Calculated values of gap between filled and empty levels and maximum shift of a host atom are reported here for 16 point defects in crystals that contain lead. They were obtained with CP2K at the PBE level.

```json
[
  {"crystal": "Pb2SeS", "crystal structure": "P4/nmm", "defect": "S-on-Se antisite, cell of 32 atoms", "gap between filled and empty levels (eV)": 0.413, "max. shift of a host atom (Å)": 0.06},
  {"crystal": "Pb3TeSeS", "crystal structure": "P3m1", "defect": "S-on-Se antisite, cell of 24 atoms", "gap between filled and empty levels (eV)": 0.565, "max. shift of a host atom (Å)": 0.07},
  {"crystal": "Pb4TeSe3", "crystal structure": "R-3m", "defect": "Se-on-Te antisite, cell of 32 atoms", "gap between filled and empty levels (eV)": 0.391, "max. shift of a host atom (Å)": 0.09},
  {"crystal": "PbTiO3", "crystal structure": "P4mm", "defect": "O vacancy (1-fold site), cell of 29 atoms", "gap between filled and empty levels (eV)": 0.381, "max. shift of a host atom (Å)": 0.10},
  {"crystal": "ZrTiPb2O6", "crystal structure": "Imm2", "defect": "Zr-on-Ti antisite, cell of 40 atoms", "gap between filled and empty levels (eV)": 2.603, "max. shift of a host atom (Å)": 0.12},
  {"crystal": "Li4PbSe2I2", "crystal structure": "P4/mmm", "defect": "Pb-on-I antisite (4-fold site), cell of 36 atoms", "gap between filled and empty levels (eV)": 0.000, "max. shift of a host atom (Å)": 0.15},
  {"crystal": "Pb4TeSeS2", "crystal structure": "P2/m", "defect": "Pb vacancy (next to 3 S, 1 Se and 2 Te), cell of 31 atoms", "gap between filled and empty levels (eV)": 0.000, "max. shift of a host atom (Å)": 0.18},
  {"crystal": "Sn4PbTe5", "crystal structure": "I4/mmm", "defect": "Sn vacancy (site 2 of 2), cell of 29 atoms", "gap between filled and empty levels (eV)": 0.000, "max. shift of a host atom (Å)": 0.21},
  {"crystal": "HfTiPb2O6", "crystal structure": "P4mm", "defect": "O vacancy (next to 1 Hf and 1 Ti), cell of 29 atoms", "gap between filled and empty levels (eV)": 0.810, "max. shift of a host atom (Å)": 0.26},
  {"crystal": "PbS", "crystal structure": "rock salt", "defect": "Li interstitial, cell of 33 atoms", "gap between filled and empty levels (eV)": 0.000, "max. shift of a host atom (Å)": 0.32},
  {"crystal": "BaZr2PbO6", "crystal structure": "Pmm2", "defect": "O vacancy (2-fold site), cell of 29 atoms", "gap between filled and empty levels (eV)": 0.883, "max. shift of a host atom (Å)": 0.49},
  {"crystal": "Au2Pb", "crystal structure": "cubic Laves", "defect": "Pb vacancy, cell of 23 atoms", "gap between filled and empty levels (eV)": 0.000, "max. shift of a host atom (Å)": 0.53},
  {"crystal": "SnPbSeS", "crystal structure": "Pmm2", "defect": "S vacancy, cell of 31 atoms", "gap between filled and empty levels (eV)": 0.000, "max. shift of a host atom (Å)": 0.58},
  {"crystal": "ZrTi2Pb3O9", "crystal structure": "Pmm2", "defect": "Pb vacancy (site 1 of 2), cell of 29 atoms", "gap between filled and empty levels (eV)": 0.756, "max. shift of a host atom (Å)": 0.68},
  {"crystal": "WMoPb2O8", "crystal structure": "I-4", "defect": "Pb vacancy (site 2 of 2), cell of 23 atoms", "gap between filled and empty levels (eV)": 0.482, "max. shift of a host atom (Å)": 0.79},
  {"crystal": "Si3Pb2C5", "crystal structure": "C2", "defect": "Pb interstitial, cell of 31 atoms", "gap between filled and empty levels (eV)": 0.251, "max. shift of a host atom (Å)": 2.24}
]
```

We find no consistent trend linking the maximum shift of a host atom to the gap between filled and empty levels among the entries listed. The maximum shift of a host atom ranges from 0.06 Å for the S-on-Se antisite in Pb2SeS to 2.24 Å for the Pb interstitial in Si3Pb2C5.